Calculated minimum direct gap, density and volume per atom of crystals of space group P-3m1

This table gives the minimum direct gap, density and volume per atom of 11 crystals of space group P-3m1 as calculated with r2SCAN+D3(BJ) in VASP.

| crystal | minimum direct gap (eV) | density (g/cm³) | volume per atom (Å³) |
|---|---|---|---|
| SiP | 2.15 | 2.402 | 20.4 |
| BS | 3.45 | 2.583 | 13.8 |
| Mg2H2O3 | 4.90 | 2.846 | 8.2 |
| AsS | 0.21 | 4.273 | 20.8 |
| BSe | 3.24 | 4.596 | 16.2 |
| BTe | 2.81 | 5.460 | 21.0 |
| TiSnSe4 | 0.45 | 5.514 | 24.2 |
| GeSnSe4 | 0.69 | 5.716 | 24.6 |
| Sb2Se3 | 0.28 | 5.800 | 27.5 |
| CuI | 2.14 | 6.051 | 26.1 |
| BaCd2As2 | 0.78 | 6.250 | 27.2 |

The highest density in this set belongs to BaCd2As2 (6.250 g/cm³) and the lowest to SiP (2.402 g/cm³). In most pairs of crystals, the one with the higher density also has the larger volume per atom. Mg2H2O3 and SiP go against this tendency: Mg2H2O3 has the higher density (2.846 g/cm³ against 2.402 g/cm³), yet its volume per atom is smaller, 8.2 Å³ against 20.4 Å³. The density used here is the mean atomic mass divided by the volume per atom. The factor 1.6605 converts from u per Å³ to g/cm³. The series BS 2.583 g/cm³, BSe 4.596 g/cm³, BTe 5.460 g/cm³ replaces one element by the next one down its group at each step, and the density increases every time.